### Computed formation energy and volume per atom, crystals that contain antimony

Here we list 14 crystals that contain antimony together with their formation energy and volume per atom. The values are results of PET-MAD-S 1.6 calculations that we run in UPET. The formula gives the mean atomic mass, so no calculation enters it.

| crystal | formation energy (eV/atom) | volume per atom (Å³) | mean atomic mass (u) |
|---|---|---|---|
| AlGa2Sb2As (I-4m2) | 0.0684 | 21.8 | 80.81 |
| SrHfBi2Sb2 (Aem2) | −0.3814 | 30.1 | 154.60 |
| Ba2AgSb (Heusler) | −0.8934 | 36.2 | 126.07 |
| AlGa2Sb2As (P3m1) | −0.2917 | 27.1 | 80.81 |
| Si3Sb4 (I-43d) | 0.3573 | 27.7 | 81.61 |
| Ga4Bi2SbP (I-42m) | −0.1427 | 27.9 | 106.20 |
| Al3GaIn4Sb4As4 (R3m) | −0.3358 | 28.8 | 87.29 |
| BiSb (P2/c) | 0.0007 | 34.3 | 165.37 |
| Al3SbAs2 (Imm2) | −0.4728 | 25.0 | 58.76 |
| Ga2SbAs (P3m1) | −0.2975 | 25.9 | 84.03 |
| Al2GaInSbAsP2 (Pm) | −0.3966 | 24.4 | 62.14 |
| AlGa2SbAs2 (Cm) | −0.3875 | 24.8 | 73.01 |
| Al3SbP2 (Imm2) | −0.5231 | 23.2 | 44.11 |
| Ga6SbAs3P2 (Cm) | −0.4059 | 22.8 | 68.90 |

In most cases, a higher mean atomic mass goes together with a larger volume per atom. The tendency does not hold for AlGa2Sb2As (I-4m2) and Al3SbAs2. With 80.81 u against 58.76 u, AlGa2Sb2As (I-4m2) has the higher mean atomic mass, yet its volume per atom (21.8 Å³) is smaller than that of Al3SbAs2 (25.0 Å³).